## Calculated values of Young's modulus, density and longitudinal speed of sound across crystals that contain cobalt

What follows is a table of Young's modulus, density and longitudinal speed of sound for 9 crystals that contain cobalt, computed with SIESTA at the LDA level. The column with the mean atomic mass is taken from the formula of each crystal rather than from the calculations.

| crystal | Young's modulus (GPa) | density (g/cm³) | longitudinal speed of sound (km/s) | mean atomic mass (u) |
|---|---|---|---|---|
| KCoF3 (cubic perovskite) | 103.0 | 4.151 | 5.97 | 31.0 |
| Al2Co (P4/mmm) | 212.8 | 4.412 | 7.60 | 37.6 |
| Al2CoCu (Heusler) | 191.4 | 6.265 | 6.51 | 44.1 |
| CoSiGe (P4/nmm) | 143.2 | 6.645 | 5.93 | 53.2 |
| CoSi (P2_13) | 347.5 | 6.983 | 7.93 | 43.5 |
| CoSn (P6/mmm) | 213.1 | 9.146 | 5.41 | 88.8 |
| Ga2CoRu (Heusler) | 250.9 | 10.135 | 5.85 | 74.9 |
| Zr4CoIr3Sb4 (P-43m) | 208.2 | 10.390 | 5.21 | 124.0 |
| CoIr (P4/mmm) | 502.1 | 17.573 | 5.92 | 125.6 |

The mean atomic masses and longitudinal speeds of sound in the table broadly move in opposite directions, so that a crystal with a higher mean atomic mass usually has a lower longitudinal speed of sound. An example that runs the other way is CoSi, whose mean atomic mass of 43.5 u is higher than the 31.0 u of KCoF3, while its longitudinal speed of sound, 7.93 km/s, is higher than the 5.97 km/s found for KCoF3. Although the mean atomic mass of Al2CoCu is close to that of CoSi, at 44.1 u compared with 43.5 u, the two crystals have clearly different longitudinal speeds of sound, 6.51 km/s for Al2CoCu and 7.93 km/s for CoSi. The longitudinal speed of sound ranges from 5.21 km/s for Zr4CoIr3Sb4 up to 7.93 km/s for CoSi.

LDA usually gives volumes slightly smaller than measured ones, and so densities that are slightly too high.